Values of Fermi velocity and density of states near the Fermi level for 7 crystals that contain silicon. They were calculated in VASP with PBE+SOC. Structures were relaxed with PBE before these calculations.

| crystal | mean Fermi velocity (×10⁵ m/s) | DOS within 0.2 eV of the Fermi level (states/eV per atom) |
|---|---|---|
| NbSiC2 (R3m) | 3.33 | 0.47 |
| SiSn (I-4m2) | 12.18 | 0.42 |
| NbSiC2 (P-4m2) | 3.33 | 0.66 |
| SiPb (I-4m2) | 11.13 | 0.49 |
| MoSiC2 (P-4m2) | 3.73 | 0.69 |
| TaSiC2 (R3m) | 3.71 | 0.38 |
| TaSiC2 (P-4m2) | 3.73 | 0.55 |

In this table, Fermi velocity and density of states near the Fermi level show no clear relation.